Calculations with PBEsol in FLEUR were carried out for 11 crystals that contain tantalum. The table gives the resulting densities of states near the Fermi level. All calculations start from geometries relaxed with r2SCAN. The column for mean atomic mass requires no calculation of the kind described above. It is determined by the formula.

```
crystal     structure  DOS within 0.2 eV of the Fermi level (states/eV per atom)  mean atomic mass (u)
Ta5W             Cmmm                                                      1.133                 181.4
Ta5W3            Cmm2                                                      0.874                 182.0
Ta2NbW3          Cmmm                                                      0.728                 167.7
TaC             P-62m                                                      0.668                  96.5
TaNbRh6        P4/mmm                                                      0.535                 111.4
ZrHfTa2Si4       Pmm2                                                      0.461                  93.0
TaWMo2P4         Pmm2                                                      0.447                  85.1
ZrTaWN3          P3m1                                                      0.447                  83.0
Ta2Al3Pt         R-3m                                                      0.440                 106.3
TaAl             Cmmm                                                      0.367                 104.0
TaNbN2           Pmm2                                                      0.065                  75.5
```

The density of states near the Fermi level ranges from 0.065 states/eV per atom for TaNbN2 to 1.133 states/eV per atom for Ta5W. There is a general tendency for the mean atomic mass to be higher in crystals whose density of states near the Fermi level is higher. ZrHfTa2Si4 and Ta2Al3Pt run against this tendency. ZrHfTa2Si4 has the higher density of states near the Fermi level of the two (0.461 states/eV per atom against 0.440 states/eV per atom), yet its mean atomic mass is lower (93.0 u against 106.3 u).